This memo collects calculated degree of spin polarisation near the Fermi level and net spin moment per atom for 10 crystals that contain tellurium. The calculations were run with PBE in CP2K 2026.2. The calculations were performed on crystal structures previously relaxed with PBE+D3(BJ). No calculation was needed for the mean atomic mass, since it follows from the formula.

| crystal | structure | mean atomic mass (u) | degree of spin polarisation (%) | net moment per atom (μB) |
|---|---|---|---|---|
| VPtTe4 | P2/m | 126.1 | 43.49 | 0.278 |
| ZrHfVTe6 | Cm | 120.7 | 57.77 | 0.182 |
| VSn2Te3Se3 | P3m1 | 100.9 | 41.09 | 0.150 |
| VReTe2S2 | P-6m2 | 92.7 | 19.22 | 0.144 |
| Zr2VTe3Se3 | P3m1 | 94.8 | 44.72 | 0.134 |
| VWTeS3 | P3m1 | 76.4 | 51.80 | 0.120 |
| ReTeSe | P-6m2 | 130.9 | 15.96 | 0.111 |
| ReWTeSe3 | P3m1 | 122.4 | 28.74 | 0.093 |
| Re2TeSeS2 | P3m1 | 107.2 | 15.04 | 0.082 |
| ReTeS | P-6m2 | 115.3 | 7.47 | 0.074 |

In most cases, a larger net spin moment per atom goes together with a higher degree of spin polarisation near the Fermi level. One exception: VSn2Te3Se3 has a larger net spin moment per atom than VWTeS3 (0.150 μB against 0.120 μB), while the degree of spin polarisation near the Fermi level of VSn2Te3Se3 is lower (41.09 % against 51.80 %).